The Fermi velocity, lattice parameter a and maximum atomic spin moment of crystals of the Cu3Au type

I ran revTPSS calculations in VASP for 10 crystals of the Cu3Au type, and the table gives the Fermi velocity, lattice parameter a and maximum atomic spin moment that came out of them.

| crystal | mean Fermi velocity (×10⁵ m/s) | a (Å) | max. spin moment of an atom (μB) |
|---|---|---|---|
| Fe3Si | 2.683 | 3.53 | 2.108 |
| Fe3Ge | 2.804 | 3.59 | 2.159 |
| GaFe3 | 2.954 | 3.60 | 2.352 |
| FeNi3 | 3.216 | 3.49 | 2.900 |
| Fe3Sn | 3.349 | 3.76 | 2.375 |
| Fe3As | 3.733 | 3.65 | 2.567 |
| MnCu3 | 3.887 | 3.63 | 3.640 |
| MnPt3 | 4.211 | 3.88 | 3.736 |
| MnAg3 | 6.537 | 4.04 | 4.087 |
| MnAu3 | 6.579 | 4.05 | 4.108 |

Crystals with a larger maximum atomic spin moment mostly have a higher Fermi velocity as well. FeNi3 and Fe3Sn go against this: with 2.900 μB against 2.375 μB, FeNi3 has the larger maximum atomic spin moment, while its Fermi velocity (3.216 ×10⁵ m/s) is lower than that of Fe3Sn (3.349 ×10⁵ m/s). The mean maximum atomic spin moment is 3.893 μB for the 4 crystals that contain manganese and 2.410 μB for all other crystals here. The series Fe3Si 2.108 μB, Fe3Ge 2.159 μB, Fe3Sn 2.375 μB differs in a single element, taken from successive rows of one group, and the maximum atomic spin moment grows from each member to the next.